The following values of mean nearest-neighbour distance, density and formation energy were calculated for 12 crystals of space group R-3m with PET-OMat-S, using UPET. No calculation is involved in the mean atomic mass, which is determined by the formula.

```
crystal     mean atomic mass (u)  mean nearest-neighbour distance (Å)  density (g/cm³)  formation energy (eV/atom)
Cd2SeS                      84.0                                2.795             6.26                       -0.49
DyAgS2                      83.6                                2.770             6.44                       -1.29
LaMg2Pd9                    95.4                                2.758             8.78                       -0.51
Li2Cd4NiPt                  89.7                                2.752             8.80                       -0.29
Fe2SbBr                     78.3                                2.639             6.40                        0.43
NiMoGe4                     74.2                                2.500             7.34                        0.07
Fe2Co4AgSi                  60.4                                2.392             8.47                       -0.05
Zr4VN5                      48.6                                2.241             7.01                       -1.63
Hf2Ti3N5                    57.1                                2.178             9.05                       -1.78
Ti4C3N                      30.2                                2.146             4.99                       -1.13
Nb3Al4C6                    35.3                                2.076             5.11                       -0.27
GaN                         41.9                                1.763             5.63                        0.01
```

- The mean nearest-neighbour distance ranges from 1.763 Å for GaN to 2.795 Å for Cd2SeS.
- Where the mean nearest-neighbour distance is larger, the mean atomic mass is usually higher as well.
- Cd2SeS and LaMg2Pd9 run against this tendency: Cd2SeS has the larger mean nearest-neighbour distance (2.795 Å against 2.758 Å), yet its mean atomic mass is lower (84.0 u against 95.4 u).
- The tendency also fails for DyAgS2 relative to Li2Cd4NiPt. With a larger mean nearest-neighbour distance of 2.770 Å compared with 2.752 Å, DyAgS2 nevertheless shows a lower mean atomic mass, 83.6 u against 89.7 u.
- The mean nearest-neighbour distance of Hf2Ti3N5 (2.178 Å) is close to that of Ti4C3N (2.146 Å), whereas the mean atomic mass differs markedly, at 57.1 u and 30.2 u.